The following values are calculated, not measured: volume per atom, formation energy and maximum atomic spin moment for 12 crystals that contain manganese, obtained with PBE in VASP 6.6.1. Unlike the other columns, the mean atomic mass is taken from the formula rather than from any calculation.

```
crystal               volume per atom (Å³)  formation energy (eV/atom)  max. spin moment of an atom (μB)  mean atomic mass (u)
Ca6Mg17Mn6 (Fm-3m)                   24.12                        0.10                               3.8                    34
Sc4Mn2Al2Sn3 (Ibam)                  20.43                       -0.33                               3.2                    64
Na3Mn4Ge4 (I-43m)                    19.77                        0.00                               2.8                    53
MnRu3Sn6 (P-4c2)                     19.54                       -0.04                               2.3                   107
SrMn2Al9 (P6/mmm)                    18.37                       -0.21                               1.4                    37
LuMnSi (Pnma)                        17.37                       -0.56                               2.8                    86
Y5Mn4Rh11B4 (P4/mmm)                 15.04                       -0.52                               2.8                    77
Mn5NiGeSn (Amm2)                     12.92                        0.02                               2.0                    66
Mn2CuSi4 (Cmcm)                      11.97                       -0.14                               0.9                    41
ScMnB2 (P6_3/mmc)                    11.27                       -0.43                               0.5                    30
CaLi3MnN3 (R-3)                      10.92                       -0.71                               1.6                    20
Mn4CoPC2 (I4/mcm)                     9.06                       -0.04                               0.0                    42
```

The maximum atomic spin moment ranges from 0.0 μB for Mn4CoPC2 to 3.8 μB for Ca6Mg17Mn6. On the whole, the maximum atomic spin moment follows the volume per atom: where the volume per atom is larger, the maximum atomic spin moment is usually larger too. One departure from the trend: MnRu3Sn6 has a larger volume per atom than LuMnSi (19.54 Å³ versus 17.37 Å³), while its maximum atomic spin moment is smaller (2.3 μB versus 2.8 μB).